Notes on Fermi velocity, lattice parameter a, density of states near the Fermi level and band gap in crystals with the rock-salt structure

The table lists Fermi velocity, lattice parameter a, density of states near the Fermi level and band gap for 7 crystals with the rock-salt structure, all calculated with PBE+SOC in SIESTA.

```
crystal  mean Fermi velocity (×10⁵ m/s)   a (Å)  DOS within 0.2 eV of the Fermi level (states/eV per atom)  band gap (eV)
CdTe                                4.7  6.0926                                                       0.44            0.0
HgTe                                6.9  6.0482                                                       0.55            0.0
ScSb                                6.5  5.9037                                                       0.18            0.0
ScSe                                6.2  5.5009                                                       0.64            0.0
ScS                                 7.2  5.2232                                                       0.53            0.0
ZrN                                10.2  4.6049                                                       0.33            0.0
HfN                                10.8  4.5449                                                       0.30            0.0
```

Of all entries, CdTe shows the largest lattice parameter a (6.0926 Å) and HfN the smallest (4.5449 Å). There is a general tendency here for a larger lattice parameter a to go with a lower Fermi velocity. Compare HgTe with ScSe: HgTe has the larger lattice parameter a (6.0482 Å against 5.5009 Å) but the higher Fermi velocity (6.9 ×10⁵ m/s against 6.2 ×10⁵ m/s).